For 7 crystals that contain tellurium, the table gives the densities of states near the Fermi level. These values come from calculations with BLYP, carried out in VASP 6.6.1. The structures used here were not relaxed with the same method. They had been relaxed earlier with PBEsol. The column for mean atomic mass is determined by the formula alone, not by the calculations.

| crystal | DOS within 0.2 eV of the Fermi level (states/eV per atom) | mean atomic mass (u) |
|---|---|---|
| AlAuTe2 (P3m1) | 0.3 | 120 |
| GaInTe2 (R-3m) | 0.4 | 110 |
| TiCoTe4 (P2/m) | 0.5 | 103 |
| TiNiTe4 (P2/m) | 0.7 | 103 |
| TiFeTe4 (P2/m) | 0.7 | 102 |
| CrTe (NiAs type) | 0.7 | 90 |
| Fe2TeSe (P-6m2) | 1.0 | 80 |

The mean atomic mass and the density of states near the Fermi level tend to run against each other. Where the mean atomic mass is higher, the density of states near the Fermi level is mostly lower.